**Crystals that contain oxygen, volume per atom and density**

For 8 crystals that contain oxygen I calculated the volume per atom and density with CHGNet 0.3.0, running the calculations in the chgnet package. The table lists the results. Note on the mean atomic mass: it is derived from the formula, not from the calculations.

```
crystal     structure  volume per atom (Å³)  density (g/cm³)  mean atomic mass (u)
CoNi2O3         P-3m1                 9.541             6.51                    37
GaInO3            R-3                11.589             6.66                    47
HfWO4            Cmmm                12.689             9.30                    71
ZrO             P-62m                13.409             6.64                    54
Sr2ZrRuO6        I4/m                13.459             5.72                    46
WSnO5              Pm                14.162             6.41                    55
Ba2LaCu3O7       Pmmm                14.232             6.43                    55
MgSn5O6            Cm                19.780             4.99                    59
```

- Of all the crystals here, MgSn5O6 has the largest volume per atom (19.780 Å³) and CoNi2O3 the smallest volume per atom (9.541 Å³).
- I see a tendency for crystals with a higher density to have a smaller volume per atom, with some exceptions.
- Compare HfWO4 with CoNi2O3. With 9.30 g/cm³ against 6.51 g/cm³, HfWO4 has a higher density, yet its volume per atom of 12.689 Å³ is larger than the 9.541 Å³ of CoNi2O3.
- Its atoms being heavier on average (71 u against 37 u for CoNi2O3) is what makes HfWO4 the denser crystal, even with its larger volume per atom. Density is simply the mean atomic mass divided by the volume per atom.